Values of degree of spin polarisation near the Fermi level, density and density of states near the Fermi level for crystals that contain nitrogen

Below are 17 crystals that contain nitrogen with their degree of spin polarisation near the Fermi level, density and density of states near the Fermi level. All values were calculated with PBEsol using the unnamed plane-wave code.

```
crystal     structure  degree of spin polarisation (%)  density (g/cm³)  DOS within 0.2 eV of the Fermi level (states/eV per atom)
HfCrN2          P-6m2                               30             10.8                                                       0.52
Fe4N            P-43m                               60              7.5                                                       1.19
Hf3CrN4          C2/m                               53             12.5                                                       0.26
Hf3VN4           Pmmm                               15             12.3                                                       0.42
Fe4N             R-3m                                3              8.1                                                       1.05
MnAg2N2         P-3m1                               36              8.6                                                       0.39
ZrTi2VN4         C2/m                                2              6.2                                                       0.44
MnTlCuN2        P-4m2                               44              7.5                                                       0.51
Zr2VN3         I4/mmm                               35              7.0                                                       0.54
Co2N3           P-3m1                               22              6.6                                                       0.83
Hf2Ti2CrN5       Imm2                                1              9.5                                                       0.40
VGeN2F2            Pm                               84              4.5                                                       0.33
Hf2TiVN4       I4/mmm                               30             10.3                                                       0.56
VFe2N3           P3m1                               21              5.9                                                       0.73
Fe2Ni2N        P4/mmm                               57              8.0                                                       0.98
AlFe6BiN2       Fm-3m                               47              8.8                                                       1.01
Zr2Ti2VN5        Imm2                                7              6.5                                                       0.51
```

The highest degree of spin polarisation near the Fermi level in the table belongs to VGeN2F2, at 84 %, and the lowest degree of spin polarisation near the Fermi level belongs to Hf2Ti2CrN5, at 1 %. In this table, the degree of spin polarisation near the Fermi level and the density of states near the Fermi level don't seem to be related in any clear way. On average, the degree of spin polarisation near the Fermi level is 10 % for the 4 crystals that contain titanium and 39 % for the rest.